## Calculated mean nearest-neighbour distance and formation energy of crystals that contain nickel

The table lists mean nearest-neighbour distance and formation energy for 8 crystals that contain nickel. All values were calculated with r2SCAN in the unnamed plane-wave code.

```
crystal         structure  mean nearest-neighbour distance (Å)  formation energy (eV/atom)
Mn2CoNi12Pt        I4/mmm                               2.4882                       -0.11
Al4Ni11Cu           Pm-3m                               2.4226                       -0.36
NiGeAs       half-Heusler                               2.4963                       -0.07
SrNiGe3              I4mm                               2.5465                       -0.46
Ni2AsBr             P-6m2                               2.4651                       -0.14
Al3NiCuIr            Cmcm                               2.4686                       -0.48
NiIr2RuSi8           Cmmm                               2.3826                       -0.42
NiPdB              P4/mbm                               2.1157                       -0.13
```

SrNiGe3 has the largest mean nearest-neighbour distance in the table, 2.5465 Å. NiPdB has the smallest mean nearest-neighbour distance, 2.1157 Å. Sorting these crystals by formation energy gives no clear order in mean nearest-neighbour distance.